**Calculated band gap and ionisation energy of films that contain tin**

Below are band gap and ionisation energy for 8 films that contain tin, as obtained from calculations with r2SCAN+rVV10 in VASP 6.6.1. The crystal structures were relaxed with PBE beforehand.

| crystal | crystal structure | film | band gap (eV) | ionisation energy (eV) |
|---|---|---|---|---|
| GeSn(110) | zinc blende | 11.0 Å, H-capped | 0.6 | 4.62 |
| Tl2CdSnTe4(100) | I-42m | 13.0 Å | 1.1 | 5.62 |
| SnO2(001) | rutile | 4.9 Å | 0.8 | 6.55 |
| SnSiO4(100) | – | 9 Å, O at the surface | 2.4 | 7.80 |
| Ge3Sn(11-20) | R3m | 4.2 Å, H-capped | 1.8 | 5.12 |
| BaAg2SnSe4(010) | I222 | 11.6 Å | 1.3 | 5.57 |
| SiSn(0001) | P-6m2 | 14.1 Å, H-capped | 0.4 | 4.58 |
| Mg2Sn(111) | antifluorite | 3.9 Å | 0.6 | 3.77 |

A larger band gap mostly goes with a higher ionisation energy in this table. Compared with SnO2(001), Ge3Sn(11-20) has a larger band gap (1.8 eV against 0.8 eV) but a lower ionisation energy (5.12 eV against 6.55 eV), contrary to the tendency. SnSiO4(100) has the highest ionisation energy, at 7.80 eV. Mg2Sn(111) has the lowest, at 3.77 eV.